Density, minimum optical phonon frequency and mean nearest-neighbour distance across crystals of four elements

Below are density, minimum optical phonon frequency and mean nearest-neighbour distance of 10 crystals of four elements, calculated with MACE-MPA-0 using MACE 0.3.16.

```
crystal            density (g/cm³)  min. optical phonon at Γ (cm⁻¹)  mean nearest-neighbour distance (Å)
TiTaAl9W (Fmm2)                6.0                            81.48                                2.644
HfAg2WS6 (R3)                  6.4                            13.05                                2.442
HgPb2TeO6 (Fm-3m)              9.2                          -211.14                                2.187
CaRu2PbO6 (Imm2)               7.3                            63.21                                2.096
TaMn2AlO6 (Fm-3m)              6.0                          -282.18                                2.057
Mg2HfSiO6 (R3)                 5.7                           166.98                                1.896
NaHgAs3O6 (R3)                 4.3                            37.94                                1.870
V2SiSnO8 (Imm2)                5.1                            98.08                                1.865
Mg3ZnSi2O8 (R-3m)              3.9                           118.98                                1.800
CaSbCN (R3m)                   3.6                            87.84                                1.748
```

Where the mean nearest-neighbour distance is larger, the density is mostly higher as well. An exception: TiTaAl9W has a larger mean nearest-neighbour distance than CaRu2PbO6 (2.644 Å, 2.096 Å), and still its density is lower (6.0 g/cm³, 7.3 g/cm³). HgPb2TeO6 tops the table in density with 9.2 g/cm³, while CaSbCN sits at the bottom with 3.6 g/cm³. Where the table lists a negative frequency, read it as imaginary. The structure is then not stable in this form.